**Volume per atom and density across crystals of two elements**

Below are calculated volume per atom and density for 8 crystals of two elements. Method: TPSS, program: VASP. The mean atomic mass is simply taken from each formula and isn't part of the calculated results.

| crystal | volume per atom (Å³) | density (g/cm³) | mean atomic mass (u) |
|---|---|---|---|
| AuW (CsCl type) | 16.630 | 19.0 | 190 |
| Hf3Pt (Pm-3n) | 19.302 | 15.7 | 183 |
| NaBi2 (cubic Laves) | 34.596 | 7.1 | 147 |
| In7P (P-6m2) | 24.962 | 6.9 | 104 |
| Ge2Sn3 (P4/mbm) | 24.049 | 6.9 | 100 |
| PbS2 (I4/mcm) | 23.611 | 6.4 | 90 |
| Zr3N4 (Fd-3m) | 13.718 | 5.7 | 47 |
| Mg2Pb (antifluorite) | 27.137 | 5.2 | 85 |

Density and volume per atom show no clear connection in this set of crystals. The density follows from two numbers, the mean atomic mass and the volume per atom. Divide the first (in u) by the second (in Å³) and multiply by 1.6605 to get g/cm³. Of all the crystals here, Zr3N4 has the smallest volume per atom, 13.718 Å³, and NaBi2 the largest, 34.596 Å³.